Calculated work function and density of states near the Fermi level of films with (0001) faces

The table lists the work function and density of states near the Fermi level of 9 films with (0001) faces, calculated with r2SCAN in VASP 6.6.1. Before these calculations, each structure was relaxed with PBEsol.

| crystal | crystal structure | film | work function (eV) | DOS within 0.2 eV of the Fermi level (states/eV per atom) |
|---|---|---|---|---|
| Ti3In(0001) | P6_3/mmc | 4.7 Å | 4.3 | 2.1 |
| Ni(0001) | hcp | 18.1 Å | 4.9 | 1.5 |
| ReW3(0001) | R-3m | 4.5 Å | 4.1 | 1.1 |
| GaFe3(0001) | P6_3/mmc | 6.2 Å | 4.8 | 0.8 |
| GaCo3(0001) | P6_3/mmc | 8.1 Å | 4.9 | 0.8 |
| Re(0001) | hcp | 11.1 Å | 5.0 | 0.8 |
| VSi2(0001) | P6_422 | 4.2 Å | 4.3 | 0.7 |
| TaSi2(0001) | P6_422 | 8.7 Å | 4.2 | 0.7 |
| NbSi2(0001) | P6_422 | 4.4 Å | 4.3 | 0.5 |

The work function shows no clear dependence on the density of states near the Fermi level in these data. Crystals that contain silicon (3 in the table) average 0.6 states/eV per atom in density of states near the Fermi level, the remaining ones 1.2 states/eV per atom.